# Outward shift of the neighbours and defect formation energy for a set of point defects in crystals that contain germanium

The table below lists the outward shift of the neighbours and defect formation energy of 13 point defects in crystals that contain germanium. I calculate all values with MACE-MPA-0 in MACE.

| crystal | crystal structure | defect | mean outward shift of neighbours (Å) | defect formation energy (eV) |
|---|---|---|---|---|
| SiGe3 | P6_3mc | Ge vacancy (next to 1 Ge and 3 Si), cell of 31 atoms | -0.21 | 2.6 |
| Si5Ge3 | P3m1 | Ge vacancy (site 2 of 3), cell of 31 atoms | -0.20 | 2.8 |
| Si8Ge3Sn | Cm | Si vacancy (site 4 of 8), cell of 23 atoms | -0.17 | 2.3 |
| W2SiGe | Pmm2 | W vacancy (next to 2 Ge and 4 Si), cell of 31 atoms | -0.13 | 0.6 |
| CuIrGeS4 | Imma | Ge vacancy, cell of 27 atoms | -0.06 | 2.5 |
| WMoSi2Ge2 | Amm2 | Ge vacancy (next to 2 Ge, 2 Mo, 3 Si and 3 W), cell of 35 atoms | -0.05 | 1.0 |
| TiNiGe | Pnma | Ni vacancy, cell of 23 atoms | -0.02 | 1.5 |
| Si4GeSnN8 | Pm | N vacancy (site 7 of 8), cell of 27 atoms | 0.02 | 1.0 |
| Mg2TiGeO6 | R3 | O vacancy (site 1 of 2), cell of 39 atoms | 0.09 | 4.6 |
| Si3GeO8 | P2/m | Si vacancy (site 1 of 2), cell of 47 atoms | 0.13 | 13.2 |
| Mg4SiGeO8 | P3m1 | Mg vacancy (site 1 of 2), cell of 27 atoms | 0.13 | 7.4 |
| Si2GeSn | P3m1 | Sn-on-Ge antisite, cell of 36 atoms | 0.14 | 0.1 |
| SiGeSn2 | R3m | Sn-on-Si antisite, cell of 28 atoms | 0.17 | 0.0 |

Of all the crystals here, the Sn-on-Si antisite in SiGeSn2 comes out with the largest outward shift of the neighbours (0.17 Å), while the Ge vacancy in SiGe3 has the smallest (-0.21 Å). Sorting by outward shift of the neighbours does not bring the defect formation energy into any clear order in this set. Of the crystals in the table, 3 contain oxygen. Their mean outward shift of the neighbours is 0.12 Å, against -0.05 Å for the others. I treat the defects as neutral and take their energies for atoms exchanged with the pure elements.